### Band gaps of crystals of space group Cm that contain boron

We consider 11 crystals of space group Cm that contain boron. Their band gaps were calculated at the LDA level with SIESTA 5.4.2 and are listed in the table. The calculations start from structures that had been relaxed with r2SCAN. The mean atomic mass in the table is not a result of the calculations but follows directly from the formula.

```json
[
  {"crystal": "VCrB2", "band gap (eV)": 0.0, "mean atomic mass (u)": 31.14},
  {"crystal": "TaV3B4", "band gap (eV)": 0.0, "mean atomic mass (u)": 47.13},
  {"crystal": "V2W2BC3", "band gap (eV)": 0.0, "mean atomic mass (u)": 64.55},
  {"crystal": "V2W2B3C", "band gap (eV)": 0.0, "mean atomic mass (u)": 64.25},
  {"crystal": "Al2InBAs4", "band gap (eV)": 0.2, "mean atomic mass (u)": 59.91},
  {"crystal": "Al2InBP4", "band gap (eV)": 0.5, "mean atomic mass (u)": 37.94},
  {"crystal": "B6AsN5", "band gap (eV)": 0.6, "mean atomic mass (u)": 17.48},
  {"crystal": "B6P5N", "band gap (eV)": 1.2, "mean atomic mass (u)": 19.48},
  {"crystal": "Al3In2BN6", "band gap (eV)": 1.7, "mean atomic mass (u)": 33.79},
  {"crystal": "Y2Al3BN6", "band gap (eV)": 2.0, "mean atomic mass (u)": 29.47},
  {"crystal": "Al2InBN4", "band gap (eV)": 2.3, "mean atomic mass (u)": 29.45}
]
```

For Al2InBN4 2.3 eV, Al2InBP4 0.5 eV, Al2InBAs4 0.2 eV, which varies one element down a group of the periodic table, each step lowers the band gap. Crystals with a larger band gap tend to have a lower mean atomic mass, although the trend is not strict. An example that departs from the trend is Y2Al3BN6. Its band gap of 2.0 eV lies above the 0.6 eV of B6AsN5, yet its mean atomic mass is higher: 29.47 u against 17.48 u.